### A survey of refractive index and density in crystals that contain titanium

The table below lists the refractive index and density of 13 crystals that contain titanium, all calculated with PBEsol in VASP 6.6.1.

```
crystal         structure  long-wavelength refractive index  density (g/cm³)
HfTiO4              F-43m                             1.646              3.0
BaSrTi2O6            Pmm2                             2.482              5.6
Y2HfTiO7               Cm                             1.978              5.1
K2Li2HfTiN4         I-42m                             2.322              3.9
TiSiO4               Cmcm                             2.159              3.5
BaTiB2O6              R-3                             2.047              4.2
HfTiO4             P4/nbm                             2.464              7.9
TiRhAs       half-Heusler                             4.309              7.6
Ba2HfTiO6            P4mm                             2.295              7.3
ZrHfTi2O8            Amm2                             2.617              6.6
KLaTi2O6             Amm2                             2.534              5.2
BaSrTi2O6            Amm2                             2.499              5.6
Mg2TiGeO6              R3                             2.072              4.4
```

- As a rule, crystals with a higher density also tend to have a higher refractive index, though the tendency is not strict.
- A counterexample is provided by Ba2HfTiO6 and KLaTi2O6. With a density of 7.3 g/cm³, Ba2HfTiO6 lies above KLaTi2O6 at 5.2 g/cm³, but its refractive index, at 2.295, is lower than the 2.534 found for KLaTi2O6.
- The refractive index spans a range from 1.646 for HfTiO4 (F-43m) to 4.309 for TiRhAs.